# Calculated minimum direct gaps across crystals of space group R-3c that contain oxygen

Using PBEsol in SIESTA, we calculated the minimum direct gaps of 6 crystals of space group R-3c that contain oxygen, and the results are listed below. Structure relaxation was done separately, with r2SCAN, ahead of the calculations reported here. For mean atomic mass, the formula is all that is needed, so this column is not a calculated property.

| crystal | minimum direct gap (eV) | mean atomic mass (u) |
|---|---|---|
| CdCO3 | 3.79 | 34 |
| GaBO3 | 4.07 | 26 |
| SrCO3 | 4.78 | 30 |
| InBO3 | 3.15 | 35 |
| Al2O3 | 6.19 | 20 |
| AlBO3 | 5.91 | 17 |

The largest minimum direct gap in the table belongs to Al2O3 (6.19 eV). The smallest minimum direct gap belongs to InBO3 (3.15 eV). On the whole, minimum direct gap and mean atomic mass pull in opposite directions here: where the minimum direct gap is larger, the mean atomic mass is usually lower. Counterexample: SrCO3, minimum direct gap 4.78 eV, mean atomic mass 30 u, against GaBO3, minimum direct gap 4.07 eV, mean atomic mass 26 u. The minimum direct gap is larger for SrCO3, the mean atomic mass higher. The series AlBO3 5.91 eV, GaBO3 4.07 eV, InBO3 3.15 eV swaps a single element for the next one down the same group, and the minimum direct gap goes down each time.